# Crystals of space group R-3m and their maximum zone-centre phonon frequency without LO shift, density, minimum optical phonon frequency and volume per atom

We tabulate the maximum zone-centre phonon frequency without LO shift, density, minimum optical phonon frequency and volume per atom for 17 crystals of space group R-3m. Every entry was calculated. The method is PBEsol, and the program is the unnamed code.

\begin{tabular}{lrrrr}
\hline
crystal & max. phonon at Γ, no LO shift (cm⁻¹) & density (g/cm³) & min. optical phonon at Γ (cm⁻¹) & volume per atom (Å³) \\
\hline
ZnPbTe2 & 118.93 & 7.9 & 22 & 27.6 \\
InCuTe2 & 133.63 & 7.5 & 55 & 23.9 \\
Sb & 138.63 & 6.8 & 92 & 29.8 \\
SnPbSe2 & 141.55 & 7.3 & 41 & 27.3 \\
LuTlSe2 & 165.40 & 8.3 & 43 & 26.8 \\
Sn2Pb3S5 & 235.10 & 6.8 & 31 & 24.9 \\
Ti3Mo2 & 251.67 & 7.1 & 152 & 15.7 \\
LiScS2 & 364.50 & 2.8 & 193 & 17.3 \\
K4ZnP2 & 413.52 & 2.0 & 52 & 33.2 \\
AlCuS2 & 484.24 & 3.5 & 93 & 18.2 \\
Si3Ge2 & 485.75 & 3.6 & 58 & 21.0 \\
NiAuO2 & 569.88 & 10.7 & 119 & 11.2 \\
ZrNbC2 & 681.44 & 7.3 & 175 & 11.8 \\
ScNbC2 & 695.85 & 5.9 & 209 & 11.5 \\
HfNbC2 & 697.86 & 10.6 & 153 & 11.6 \\
V2SiC & 742.48 & 5.2 & 155 & 11.2 \\
Al4InN5 & 787.16 & 5.3 & 118 & 9.1 \\
\hline
\end{tabular}

Al4InN5 has the highest maximum zone-centre phonon frequency without LO shift in the table, at 787.16 cm⁻¹. ZnPbTe2 has the lowest, at 118.93 cm⁻¹. The volume per atom mostly falls as the maximum zone-centre phonon frequency without LO shift grows. A few crystals may break this pattern. Compare K4ZnP2 with InCuTe2. The maximum zone-centre phonon frequency without LO shift is higher for K4ZnP2, at 413.52 cm⁻¹ against 133.63 cm⁻¹. The volume per atom of K4ZnP2, 33.2 Å³, is nevertheless larger than that of InCuTe2, 23.9 Å³. The 4 crystals that contain carbon have a mean maximum zone-centre phonon frequency without LO shift of 704.41 cm⁻¹. The remaining crystals average 330.00 cm⁻¹.